The table lists density of states near the Fermi level and work function for 12 films with (100) faces, calculated with PBE in CP2K 2026.2. The structures used here are PBEsol relaxations.

```
crystal         crystal structure                     film  DOS within 0.2 eV of the Fermi level (states/eV per atom)  work function (eV)
NiPdSiGe(100)              Pmn2_1                    6.8 Å                                                      0.435                 4.6
NiGe(100)                    Pnma                    7.9 Å                                                      0.568                 4.7
AlNi3Si2(100)                   –   8 Å, Al at the surface                                                      0.547                 4.2
NiPdSi2(100)               Pmn2_1                   10.2 Å                                                      0.367                 4.7
ZrTiSi3Ge(100)                 C2                    8.7 Å                                                      0.478                 4.1
AlCoAg(100)                  I4mm                    5.8 Å                                                      1.101                 4.2
VMoGe4(100)                P2_1/m                   12.6 Å                                                      0.721                 4.6
CaMnSi(100)                P4/nmm                    7.8 Å                                                      0.519                 3.3
YSc3InN5(100)                   –  10 Å, In at the surface                                                      0.483                 5.0
TiW(100)                     Cmmm                    4.7 Å                                                      1.027                 3.5
HfCo2Si2(100)              I4/mmm                    3.7 Å                                                      0.833                 4.7
IrRe3(100)                 I4/mmm                    7.7 Å                                                      1.008                 5.0
```

Sorting by the density of states near the Fermi level leaves the work function without a clear pattern. TiW(100) and IrRe3(100) match in density of states near the Fermi level (1.027 states/eV per atom against 1.008 states/eV per atom) but not in work function (3.5 eV against 5.0 eV).